### Crystals of four elements: computed minimum optical phonon frequency, Debye temperature and maximum zone-centre phonon frequency without LO shift

Below you will find minimum optical phonon frequency, Debye temperature and maximum zone-centre phonon frequency without LO shift of 9 crystals of four elements. The numbers come from rev-vdW-DF2 calculations run in VASP.

| crystal | structure | min. optical phonon at Γ (cm⁻¹) | elastic Debye temperature (K) | max. phonon at Γ, no LO shift (cm⁻¹) |
|---|---|---|---|---|
| AlBAsN | Amm2 | 195 | 403.81 | 1307.3 |
| AlBAsN | R3m | 154 | 704.74 | 842.7 |
| GaBAsN | Amm2 | 153 | 364.52 | 1341.2 |
| InBAsN | Amm2 | 121 | 262.13 | 1372.5 |
| Mg2CdSnO4 | Pm | 85 | 375.10 | 600.0 |
| AlGaSbP | Pmm2 | 72 | 335.01 | 387.9 |
| GeSnTeS | R3m | 65 | 233.52 | 195.5 |
| KNaAl2Te4 | I422 | 49 | 191.28 | 331.3 |
| Ag2PbPI | P3m1 | 35 | 163.78 | 274.3 |

Sorting by minimum optical phonon frequency mostly sorts by Debye temperature as well: crystals with a higher minimum optical phonon frequency generally show a higher Debye temperature. AlBAsN (Amm2) goes against this: its minimum optical phonon frequency is higher than that of AlBAsN (R3m) (195 cm⁻¹ against 154 cm⁻¹), yet its Debye temperature is lower (403.81 K against 704.74 K).